I have now computed change in volume per atom and substitution energy for 10 point defects in crystals that contain indium with SevenNet-l3i5, running SevenNet 0.13.0, and the results are collected in the following table.

```
crystal,crystal structure,defect,change in volume (%),substitution energy (eV)
In5AgSe4S4,P-42m,"P-doped, cell of 28 atoms",-1.429,1.511
TaInS2,P-6m2,"O-doped, cell of 36 atoms",-0.662,-1.034
AlGa2In3P6,C2,"Hg-doped, cell of 36 atoms",-0.315,1.046
GaInP2,Pmn2_1,"Si-doped, −2.25% biaxial strain in the (001) plane, cell of 32 atoms",-0.300,0.352
Sc3In2N5,C2/m,"O-doped, cell of 30 atoms",0.055,-2.654
In2O3,Ia-3,"H-doped, cell of 40 atoms",0.884,3.665
Ga4InAs5,R3m,"Hg-doped, cell of 40 atoms",0.951,1.051
In2AsN,P3m1,"O-doped, cell of 36 atoms",1.130,-2.585
In2BAs2P,I-4m2,"Zn-doped, cell of 30 atoms",2.280,-1.911
AlInCu2S4,I-4,"Pb-doped, cell of 32 atoms",4.933,1.366
```

I see no clear relation between change in volume per atom and substitution energy in this table. Of the crystals in the table, H-doped In2O3 has the highest substitution energy (3.665 eV) and O-doped Sc3In2N5 the lowest substitution energy (−2.654 eV).